Results for crystals of three elements: electron mean free path at 300 K, longitudinal speed of sound and Young's modulus

For 13 crystals of three elements, the table gives the electron mean free path at 300 K, longitudinal speed of sound and Young's modulus, all calculated in the unnamed code at the PBEsol level.

| crystal | electron mean free path at 300 K (nm) | longitudinal speed of sound (km/s) | Young's modulus (GPa) |
|---|---|---|---|
| Cu3Pd3Sn2 (P-6m2) | 8.41 | 4.5 | 128.3 |
| TiTaW2 (Heusler) | 4.95 | 4.6 | 190.2 |
| TaNb2W (Heusler) | 5.95 | 4.7 | 162.9 |
| Ti2CuMo (P4/mmm) | 3.37 | 5.5 | 129.4 |
| Ta2Al5Rh (P4/mmm) | 3.19 | 5.7 | 201.6 |
| TaNbN (P3m1) | 7.57 | 6.1 | 339.2 |
| TiCuMo (P4/nmm) | 9.95 | 6.1 | 223.4 |
| HfNiSi4 (R-3m) | 6.62 | 6.1 | 185.7 |
| Sc2PSe (R-3m) | 9.42 | 6.4 | 156.5 |
| Al3CuRu2 (Cmmm) | 14.13 | 6.7 | 262.6 |
| Mo2SiC (P-6m2) | 7.37 | 7.9 | 403.6 |
| NbV2Si6 (C222) | 5.16 | 8.7 | 355.0 |
| TiNbN2 (Pmm2) | 4.64 | 8.9 | 464.7 |

Sorting by electron mean free path at 300 K doesn't bring the longitudinal speed of sound into any clear order here.